Selected films that contain indium: calculated minimum direct gap and electron affinity

Values of minimum direct gap and electron affinity are given for 16 films that contain indium. They were obtained from HSE03 calculations run in VASP. Crystal structures were relaxed beforehand with PBE.

| crystal | crystal structure | film | minimum direct gap (eV) | electron affinity (eV) |
|---|---|---|---|---|
| In2PN(11-20) | P3m1 | 9.7 Å | 0.668 | 4.7 |
| AlInSbAs(11-20) | R3m | 6.6 Å | 0.911 | 4.5 |
| In3Sb2As(100) | I-4m2 | 9.2 Å | 0.986 | 3.9 |
| GaIn2SbAs2(010) | Imm2 | 6.5 Å | 1.047 | 4.1 |
| AlIn2Sb2As(11-20) | P3m1 | 9.0 Å | 1.285 | 3.9 |
| In3AsP2(100) | I-4m2 | 6.4 Å | 1.486 | 4.3 |
| InP(10-10) | wurtzite | 10.9 Å | 1.505 | 3.9 |
| Al2In2P3N(11-20) | – | 8 Å, N at the surface | 1.546 | 4.1 |
| GaInSb2(11-20) | P3m1 | 4.5 Å | 1.777 | 3.6 |
| Al2In3As4P(010) | Cm | 8.4 Å | 1.784 | 3.7 |
| Al2In2SbP3(11-20) | – | 8 Å, Sb at the surface | 1.899 | 3.7 |
| Al2In2AsP3(11-20) | – | 8 Å, As at the surface | 2.235 | 3.8 |
| GaInAs2(11-20) | P3m1 | 4.2 Å | 2.244 | 3.5 |
| Li4In2Te3(111) | – | 11 Å, In at the surface | 2.311 | 2.7 |
| AlInP2(11-20) | – | 8 Å, P at the surface | 2.317 | 3.9 |
| In2AsP(11-20) | P3m1 | 4.3 Å | 2.395 | 3.4 |

A larger minimum direct gap mostly goes with a smaller electron affinity in these crystals. The trend does not hold for AlInP2(11-20) relative to GaInSb2(11-20): minimum direct gap 2.317 eV against 1.777 eV, electron affinity 3.9 eV against 3.6 eV. The crystal with the larger minimum direct gap thus has the larger electron affinity. For the 6 members that contain antimony, the mean minimum direct gap is 1.317 eV. For all other members it is 1.849 eV.